### Calculated values of distance to the site's neighbours and substitution energy across lutetium-doped crystals

The data set covers 12 lutetium-doped crystals. For each of them the distance to the site's neighbours and substitution energy were calculated in the unnamed plane-wave code with r2SCAN, and the results are listed in the table.

| crystal | crystal structure | defect | mean distance to neighbours (Å) | substitution energy (eV) |
|---|---|---|---|---|
| Sr3V2O8 | R-3m | Lu-doped, cell of 26 atoms | 2.6374 | 1.016 |
| Ru | hcp | Lu-doped, cell of 36 atoms | 2.7630 | 0.715 |
| CaWO4 | I4_1/a | Lu-doped, cell of 24 atoms | 2.3303 | 0.365 |
| YC2 | I4/mmm | Lu-doped, cell of 24 atoms | 2.5924 | 0.210 |
| Ce2YO3 | P-3m1 | Lu-doped, cell of 24 atoms | 2.2763 | 0.143 |
| Y2O3 | C2/m | Lu-doped, cell of 30 atoms | 2.3417 | 0.115 |
| La2O3 | Ia-3 | Lu-doped, cell of 40 atoms | 2.2853 | −0.090 |
| Zr2HfTaS8 | – | Lu-doped, sheet, cell of 24 atoms | 2.6440 | −0.782 |
| ZnSnP2 | I-42d | Lu-doped, cell of 40 atoms | 2.6267 | −0.853 |
| MoN | P6_3/mmc | Lu-doped, cell of 32 atoms | 2.2840 | −2.192 |
| Cu2ZnSnSe4 | I-4 | Lu-doped, cell of 32 atoms | 2.6575 | −2.784 |
| Pt | fcc | Lu-doped, cell of 36 atoms | 2.8074 | −4.225 |

In this table, the distance to the site's neighbours and the substitution energy show no clear relation to each other.